For 12 point defects in crystals that contain silicon I ran PBEsol calculations in GPAW 26.7.0 to get the change in volume per atom and distance to the site's neighbours. The values are in the table.

```
crystal     crystal structure                                             defect  change in volume (%)  mean distance to neighbours (Å)
ZrSi                     Pnma                                            6.25% W                -1.511                            2.697
Cs2SiSe3                 C2/m                                           16.7% Al                 0.455                            2.400
SiGe4Sn                  P3m1                         As-doped, cell of 24 atoms                 0.748                            2.585
SiGe3                    C2/m                         In-doped, cell of 32 atoms                 1.749                            2.557
Si2Ge                      Cm                         Sn-doped, cell of 36 atoms                 1.222                            2.553
BaPtSi3                  I4mm                         La-doped, cell of 25 atoms                -1.480                            3.315
SiGe                       Cm  8.33% As, −1% biaxial strain in the (10-10) plane                 0.461                            2.463
ZrSi2                    Cmcm                          Y-doped, cell of 30 atoms                 1.527                            2.843
TiTaMo2Si8               C222                                           6.25% Ga                 0.697                            2.676
HfSi2                    Cmcm                                             25% Ge                 2.357                            2.707
Si                   P6_3/mmc                         Se-doped, cell of 36 atoms                 0.598                            2.520
Sr2Si                    Pnma                                            12.5% P                -0.891                            3.360
```

Sorting by the change in volume per atom does not bring the distance to the site's neighbours into any recognisable order. Sr2Si with 12.5% P has the largest distance to the site's neighbours in the table (3.360 Å), and Cs2SiSe3 with 16.7% Al has the smallest distance to the site's neighbours (2.400 Å).